**Band gap and ionisation energy of films with (110) faces**

For 8 films with (110) faces, the table gives the band gap and ionisation energy as calculated with LDA in CP2K. The structures used here are those relaxed with r2SCAN.

| crystal | crystal structure | film | band gap (eV) | ionisation energy (eV) |
|---|---|---|---|---|
| Zn2CdS3(110) | Cmc2_1 | 5.8 Å | 2.21 | 6.2 |
| InAgSe2(110) | I-42d | 6.4 Å | 1.31 | 5.8 |
| ZnS(110) | zinc blende | 11.4 Å | 2.21 | 6.1 |
| SnSeS(110) | Imma | 5.3 Å | 0.77 | 5.7 |
| RbKIBr(110) | P4/mmm | 6.9 Å | 3.95 | 6.0 |
| Cs2SiF6(110) | Fm-3m | 12.5 Å | 6.45 | 8.0 |
| CuInS2(110) | I-42d | 5.8 Å | 0.91 | 5.4 |
| Cs3AlF6(110) | Fm-3m | 6.5 Å | 4.71 | 6.3 |

In most cases, a crystal whose ionisation energy is higher also has a larger band gap. Compare Zn2CdS3(110) with RbKIBr(110): the ionisation energy is 6.2 eV and 6.0 eV, so Zn2CdS3(110) has the higher ionisation energy. The band gap of Zn2CdS3(110) (2.21 eV) is nevertheless smaller than that of RbKIBr(110) (3.95 eV). For Zn2CdS3(110), the ionisation energy is 6.2 eV and the band gap is 2.21 eV. For Cs3AlF6(110), these are 6.3 eV and 4.71 eV. The ionisation energy is nearly the same, the band gap clearly is not. Mean ionisation energy: 5.8 eV for the 4 crystals that contain sulfur, 6.5 eV for the rest.